# Calculated volume per atom and density of crystals of two elements

Below are calculated values of the volume per atom and density for 9 crystals of two elements. The method is PBE, and the program is the unnamed code. The mean atomic mass is not a result of the calculations. It follows from the formula.

```json
[
  {"crystal": "Pd3S2", "structure": "P-3m1", "volume per atom (Å³)": 16.2, "mean atomic mass (u)": 76.7, "density (g/cm³)": 7.840},
  {"crystal": "EuIr", "structure": "rock salt", "volume per atom (Å³)": 24.2, "mean atomic mass (u)": 172.1, "density (g/cm³)": 11.818},
  {"crystal": "P3O2", "structure": "R-3m", "volume per atom (Å³)": 11.4, "mean atomic mass (u)": 25.0, "density (g/cm³)": 3.636},
  {"crystal": "W2Se3", "structure": "P-3m1", "volume per atom (Å³)": 23.9, "mean atomic mass (u)": 120.9, "density (g/cm³)": 8.387},
  {"crystal": "BP4", "structure": "P-6m2", "volume per atom (Å³)": 19.2, "mean atomic mass (u)": 26.9, "density (g/cm³)": 2.328},
  {"crystal": "BiS4", "structure": "P4/mmm", "volume per atom (Å³)": 32.9, "mean atomic mass (u)": 67.4, "density (g/cm³)": 3.399},
  {"crystal": "Be3Se", "structure": "Cu3Au type", "volume per atom (Å³)": 12.0, "mean atomic mass (u)": 26.5, "density (g/cm³)": 3.670},
  {"crystal": "ZrSi2", "structure": "I4_1/amd", "volume per atom (Å³)": 17.3, "mean atomic mass (u)": 49.1, "density (g/cm³)": 4.728},
  {"crystal": "TaI", "structure": "P6/mmm", "volume per atom (Å³)": 25.9, "mean atomic mass (u)": 153.9, "density (g/cm³)": 9.850}
]
```

- The volume per atom is largest for BiS4, with 32.9 Å³. It is smallest for P3O2, with 11.4 Å³.
- The mean atomic mass and the volume per atom tend to rise together. Where the mean atomic mass is higher, the volume per atom is mostly larger too.
- The tendency fails for Pd3S2 and BP4. Of the two, Pd3S2 has the higher mean atomic mass, with 76.7 u against 26.9 u. But the volume per atom of Pd3S2 is smaller: 16.2 Å³ against 19.2 Å³.